### Overview of ionisation energy and interlayer binding energy for sheets that contain tellurium

You'll find 7 sheets that contain tellurium listed below together with their ionisation energy and interlayer binding energy, each calculated with PBE+D3(BJ) using Quantum ESPRESSO 7.5.

| crystal | form | ionisation energy (eV) | binding energy of the two layers (J/m²) |
|---|---|---|---|
| Bi2TeSe2 | turned 180°, Se over Se | 5.65 | 0.2111 |
| InTe | turned 180°, Te over Te | 5.20 | 0.1764 |
| Bi2Te2Se | turned 180°, Te over Te | 5.17 | 0.2322 |
| Bi2Te3 | parallel, Te over Te | 5.10 | 0.2316 |
| GaTe | turned 180°, Te over Ga | 4.88 | 0.3052 |
| BiSbTe3 | turned 180°, Te over Sb | 4.79 | 0.4372 |
| Sb2Te3 | parallel, Te over Sb | 4.64 | 0.3981 |

Of all the crystals here, Bi2TeSe2 has the highest ionisation energy (5.65 eV) and Sb2Te3 the lowest (4.64 eV). The table suggests that the ionisation energy tends to be lower in crystals whose interlayer binding energy is higher, at least as a rule. The trend breaks down for Bi2TeSe2 and InTe. Although Bi2TeSe2 has the higher interlayer binding energy of the two (0.2111 J/m² and 0.1764 J/m²), its ionisation energy is higher than that of InTe (5.65 eV and 5.20 eV).